Below are 8 crystals that contain indium. Their shear modulus, volume per atom and transverse speed of sound come from MACE-MPA-0 calculations carried out in MACE.

```
crystal      structure  shear modulus (GPa)  volume per atom (Å³)  transverse speed of sound (km/s)
Y6ScInN8          P2/m                  110                 14.16                               4.3
Al2Ga3InN6          Cm                   96                 11.98                               4.3
Mg2Al3InO8          Cm                   71                 10.75                               4.2
AlGa3In4O12         R3                   75                 11.37                               3.4
YTaNbInO8           P2                   46                 12.89                               2.7
La2LuInO6           R3                   44                 15.54                               2.5
Ga3InSbAs2P         Pm                   26                 25.99                               2.3
CsInS2          I4/mcm                   11                 32.08                               1.7
```

The largest volume per atom belongs to CsInS2, at 32.08 Å³. The smallest belongs to Mg2Al3InO8, at 10.75 Å³. A higher transverse speed of sound tends to go with a smaller volume per atom in this table. The tendency does not hold for Y6ScInN8 and AlGa3In4O12. Although Y6ScInN8 has the higher transverse speed of sound, 4.3 km/s compared with 3.4 km/s, its volume per atom of 14.16 Å³ is larger than the 11.37 Å³ of AlGa3In4O12. A mean volume per atom of 11.37 Å³ holds for the 3 crystals that contain aluminium, against 20.13 Å³ for the rest.